Calculated net spin moment per atom and density of states near the Fermi level for crystals that contain iron

We calculated the net spin moment per atom and density of states near the Fermi level of 12 crystals that contain iron with vdW-DF2, using SIESTA. The results are listed below. The geometries used here come from earlier relaxations with PBE.

| crystal | structure | net moment per atom (μB) | DOS within 0.2 eV of the Fermi level (states/eV per atom) |
|---|---|---|---|
| Fe4Pd | I4/mmm | 2.22 | 0.91 |
| FeNi | P4/mmm | 1.63 | 0.60 |
| FePb | P2_13 | 1.23 | 1.02 |
| Fe3Co2Ni | P-3m1 | 2.08 | 1.21 |
| FeRu | CsCl type | 1.59 | 1.51 |
| FeMo2 | Fmmm | 0.72 | 0.71 |
| FeGe | P2_13 | 0.57 | 0.91 |
| FePt | P4/mmm | 1.65 | 0.65 |
| Fe3Co2Pt | P-3m1 | 2.09 | 1.09 |
| FeRu | R-3m | 1.06 | 1.16 |
| MnFe3Co2 | P-3m1 | 2.21 | 0.87 |
| FeRu | Cmmm | 1.69 | 1.27 |

FeRu (CsCl type) has the highest density of states near the Fermi level in the table, 1.51 states/eV per atom, and FeNi has the lowest density of states near the Fermi level, 0.60 states/eV per atom. Sorting the rows by net spin moment per atom leaves the density of states near the Fermi level without any recognisable pattern.